The table lists maximum atomic spin moment and gap between filled and empty levels for 9 point defects in crystals that contain oxygen, calculated with B1WC in VASP 6.6.1. The geometries are those obtained from an earlier relaxation with r2SCAN.

| crystal | crystal structure | defect | max. spin moment of an atom (μB) | gap between filled and empty levels (eV) |
|---|---|---|---|---|
| TiZnO3 | R3c | In-doped, cell of 40 atoms | 0.1 | 0.0 |
| SiO2 | Ibam | Ga-doped, cell of 54 atoms | 0.2 | 0.7 |
| Sr2SnO4 | Cmce | Bi-doped, cell of 28 atoms | 0.2 | 1.0 |
| ZnAg2SiO4 | Pc | As-doped, cell of 32 atoms | 0.2 | 0.9 |
| LaAlO3 | R-3c | 25% Pb | 0.3 | 0.8 |
| ZrO2 | P2_1/c | 25% Lu | 0.3 | 0.0 |
| MgO | rock salt | Ag-doped, cell of 32 atoms | 0.4 | 0.0 |
| BiVO4 | I4_1/amd | W-doped, cell of 36 atoms | 0.4 | 0.0 |
| LiTaO3 | R3c | Zn-doped, cell of 40 atoms | 0.7 | 1.6 |

From these data, no systematic connection between maximum atomic spin moment and gap between filled and empty levels can be stated.